Here we look at 14 films with (110) faces. For each one the table gives ionisation energy, minimum direct gap and electron affinity, calculated with PBE using GPAW 26.7.0. A different method, PBEsol, was used to relax the structures first.

| crystal | crystal structure | film | ionisation energy (eV) | minimum direct gap (eV) | electron affinity (eV) |
|---|---|---|---|---|---|
| TiSnS4(110) | Imma | 12.5 Å | 6.0 | 0.5 | 5.494 |
| SnO2(110) | I4_1/amd | 7.1 Å | 6.5 | 1.7 | 4.913 |
| C(110) | diamond | 6.3 Å, H-capped | 3.3 | 2.3 | 1.054 |
| Ga2InAs3(110) | Cmc2_1 | 4.0 Å | 5.4 | 2.0 | 3.493 |
| AlP(110) | zinc blende | 3.9 Å | 5.9 | 2.5 | 3.598 |
| LiF(110) | rock salt | 4.3 Å | 6.8 | 5.7 | 1.153 |
| BeTe(110) | zinc blende | 7.9 Å | 5.3 | 2.4 | 3.510 |
| SnC(110) | zinc blende | 5.3 Å, H-capped | 4.6 | 2.7 | 2.217 |
| BP(110) | – | 10 Å, P at the surface | 5.4 | 1.5 | 4.850 |
| CdS(110) | zinc blende | 14.4 Å | 6.0 | 1.5 | 4.482 |
| GaP(110) | zinc blende | 13.5 Å | 5.3 | 1.7 | 4.275 |
| InAs(110) | – | 11 Å, As at the surface | 4.8 | 0.7 | 4.158 |
| ZnSe(110) | zinc blende | 6.0 Å | 5.6 | 2.1 | 3.593 |
| HgTe(110) | zinc blende | 11.5 Å | 4.8 | 0.5 | 4.340 |

On the whole, a larger minimum direct gap goes with a smaller electron affinity in this table. A few crystals may not follow this. The tendency does not hold everywhere. Take SnO2(110) and InAs(110). The minimum direct gap of SnO2(110) is 1.7 eV and that of InAs(110) is 0.7 eV, so SnO2(110) has the larger minimum direct gap. Even so, the electron affinity of SnO2(110) is larger than that of InAs(110), 4.913 eV compared with 4.158 eV.